Below, the table shows the mean nearest-neighbour distance, effective electron mass and density of 9 crystals that contain zinc, as we calculate them with PBE in VASP.

| crystal | mean nearest-neighbour distance (Å) | electron mass (mₑ) | density (g/cm³) |
|---|---|---|---|
| HfTa2ZnO8 (P2) | 1.964 | 1.458 | 8.52 |
| ZnCdTe2 (R3m) | 2.726 | 0.062 | 5.48 |
| MgZn4CdO6 (Cm) | 2.014 | 0.157 | 5.24 |
| MgZnSe2 (R-3m) | 2.707 | 0.213 | 5.10 |
| CaZn5O6 (P31m) | 2.015 | 0.207 | 4.86 |
| Y2ZnSe4 (I-42m) | 2.576 | 0.734 | 4.73 |
| ZnS (P3m1) | 2.358 | 0.169 | 4.01 |
| Mg2Zn2SeS3 (Cm) | 2.403 | 0.199 | 3.27 |
| Mg3Zn3P4 (P-43m) | 2.518 | 0.329 | 3.27 |

For this set of crystals, knowing the effective electron mass tells us little about the mean nearest-neighbour distance. HfTa2ZnO8 has the largest effective electron mass in the table (1.458 mₑ), and ZnCdTe2 has the smallest effective electron mass (0.062 mₑ).